The following table gives the volume per atom and elastic constant C33 of 8 crystals of two elements, as calculated with PBE+D3(BJ) in VASP.

```
crystal	structure	volume per atom (Å³)	C33 (GPa)
CuI2	P4/mmm	37.39	16.38
AsI3	P-31m	36.62	19.43
InTe	P6_3/mmc	35.42	35.40
MnCl2	P4_2/nmc	25.63	17.42
CuCl2	P4/mmm	24.97	17.10
GeS2	I-42d	22.90	50.26
In2S3	R-3m	22.09	42.11
Ga2S3	P-3m1	18.92	44.74
```

The volume per atom was largest for CuI2, at 37.39 Å³, and smallest for Ga2S3, at 18.92 Å³. A tendency was apparent for the elastic constant C33 to be lower in crystals whose volume per atom was larger. An exception to this tendency was AsI3: its volume per atom was larger than that of CuCl2 (36.62 Å³ against 24.97 Å³), yet its elastic constant C33 was higher (19.43 GPa against 17.10 GPa). A mean volume per atom of 21.30 Å³ was found for the 3 crystals that contain sulfur, and one of 32.01 Å³ for the rest.